**Calculated density, band gap and formation energy for crystals that contain strontium**

We start from a table of 12 crystals that contain strontium. The columns give the density, band gap and formation energy, which were obtained from vdW-DF-C09 calculations run in SIESTA.

| crystal | structure | density (g/cm³) | band gap (eV) | formation energy (eV/atom) |
|---|---|---|---|---|
| SrHgBr3 | R3c | 5.176 | 0.00 | −1.653 |
| SrCaZnWO6 | Pc | 6.514 | 3.08 | −2.891 |
| Sr2ZrHfO6 | P4/mmm | 6.436 | 3.37 | −3.733 |
| SrZrO3 | P4/mbm | 5.435 | 3.18 | −3.629 |
| Sr2MgWO6 | I4/m | 6.436 | 2.95 | −3.120 |
| SrZrO2 | R3m | 4.710 | 0.30 | −2.673 |
| Sr2TaS2O2 | Imm2 | 5.559 | 0.00 | −2.450 |
| BaSrZrTiO6 | Pmm2 | 5.692 | 2.38 | −3.608 |
| Sr2CuSO2 | Immm | 4.776 | 0.00 | −1.949 |
| Sr3SbAs | Pm-3m | 4.002 | 0.18 | −0.988 |
| SrPbCl4 | P4/nmm | 4.700 | 2.87 | −2.040 |
| BaSrCl2F2 | R-3m | 3.868 | 3.77 | −3.430 |

As a rule, a higher formation energy tends to come with a smaller band gap in this table, though not in every case. A departure from this is found for SrCaZnWO6 and BaSrZrTiO6. Although the formation energy of SrCaZnWO6 is higher (−2.891 eV/atom versus −3.608 eV/atom), its band gap is larger (3.08 eV versus 2.38 eV). Sr3SbAs and Sr2TaS2O2 also go against the tendency. The formation energy of Sr3SbAs is higher (−0.988 eV/atom versus −2.450 eV/atom), and still the band gap of Sr3SbAs, at 0.18 eV, is larger than that of Sr2TaS2O2, at 0.00 eV.